**Computed gap between filled and empty levels and maximum atomic spin moment for point defects in crystals that contain titanium**

The gap between filled and empty levels and maximum atomic spin moment of the 7 point defects in crystals that contain titanium in the following table are calculated values, obtained with PBEsol as implemented in SIESTA. The geometries were taken from an earlier relaxation with r2SCAN.

| crystal | crystal structure | defect | gap between filled and empty levels (eV) | max. spin moment of an atom (μB) |
|---|---|---|---|---|
| SrTiO3 | I4/mcm | Mn-doped, cell of 40 atoms | 1.44 | 2.59 |
| TiGeO4 | Cmmm | 6.25% N | 0.86 | 0.72 |
| Rb2TiCu2S4 | P4_2/mcm | 6.25% P | 0.21 | 0.40 |
| TiSiC2 | P3m1 | 6.25% B | 0.11 | 0.31 |
| TiPN3 | Amm2 | V-doped, cell of 30 atoms | 0.09 | 0.67 |
| Ti2GaPt2Sb | I-42d | V-doped, cell of 24 atoms | 0.00 | 1.41 |
| Sr2ZrTiO6 | I4/m | Zr vacancy, cell of 39 atoms | 0.00 | 0.63 |

For the 3 crystals that contain oxygen, the mean gap between filled and empty levels comes to 0.77 eV, and for the others to 0.10 eV. No consistent pattern links the gap between filled and empty levels to the maximum atomic spin moment among the crystals listed.